Calculated density and mean nearest-neighbour distance of elemental crystals

The density and mean nearest-neighbour distance listed here for 7 elemental crystals are calculated values. We obtained them with rev-vdW-DF2 in Quantum ESPRESSO.

\begin{tabular}{lrrr}
\hline
crystal & structure & density (g/cm³) & mean nearest-neighbour distance (Å) \\
\hline
C & Fmmm & 2.283 & 1.42 \\
C & diamond & 3.500 & 1.55 \\
S & C222\_1 & 2.179 & 1.98 \\
Cl & Cmce & 2.280 & 2.05 \\
Br & Cmce & 4.314 & 2.42 \\
Se & P3\_121 & 5.123 & 2.45 \\
Pd & fcc & 11.765 & 2.77 \\
\hline
\end{tabular}

- The largest mean nearest-neighbour distance here is that of Pd, 2.77 Å, and the smallest is that of C (Fmmm), 1.42 Å.
- As a rule, the density is higher where the mean nearest-neighbour distance is larger. This is a tendency, not a strict law.
- S and C (Fmmm) go against this tendency. S has the larger mean nearest-neighbour distance of the two (1.98 Å against 1.42 Å), yet its density (2.179 g/cm³) is lower than that of C (Fmmm) (2.283 g/cm³).